The table below lists density of states near the Fermi level, lattice parameter c and volume per atom for 11 crystals of space group Pmc2_1 that contain platinum, all calculated with PBEsol in VASP 6.6.1.

| crystal | DOS within 0.2 eV of the Fermi level (states/eV per atom) | c (Å) | volume per atom (Å³) |
|---|---|---|---|
| TaAl2Pt | 0.50 | 4.86 | 15.6 |
| TiAl2Pt | 0.75 | 4.89 | 15.1 |
| CoPtSiGe | 0.25 | 5.34 | 13.7 |
| NiPtSi2 | 0.23 | 5.35 | 13.3 |
| PtIrSi2 | 0.15 | 5.44 | 14.5 |
| PtIrGe2 | 0.16 | 5.54 | 15.7 |
| PdPtSiGe | 0.25 | 5.62 | 15.4 |
| PdPtSiSn | 0.24 | 5.76 | 17.2 |
| TiPtGe2 | 0.57 | 6.05 | 16.3 |
| HfPtSi2 | 0.47 | 6.12 | 16.0 |
| ZrPtSi2 | 0.50 | 6.14 | 16.2 |

The volume per atom and the lattice parameter c tend to go up together: where the volume per atom is larger, the lattice parameter c is mostly larger as well. Look at TaAl2Pt and NiPtSi2 to see that the rule is not strict: TaAl2Pt has a larger volume per atom (15.6 Å³ against 13.3 Å³), but a smaller lattice parameter c (4.86 Å against 5.35 Å).

The same thing happens with PdPtSiSn and HfPtSi2. Here PdPtSiSn has the larger volume per atom, 17.2 Å³ against 16.0 Å³, yet its lattice parameter c is smaller: 5.76 Å for PdPtSiSn and 6.12 Å for HfPtSi2. Of all entries, ZrPtSi2 has the largest lattice parameter c, at 6.14 Å, and TaAl2Pt the smallest, at 4.86 Å.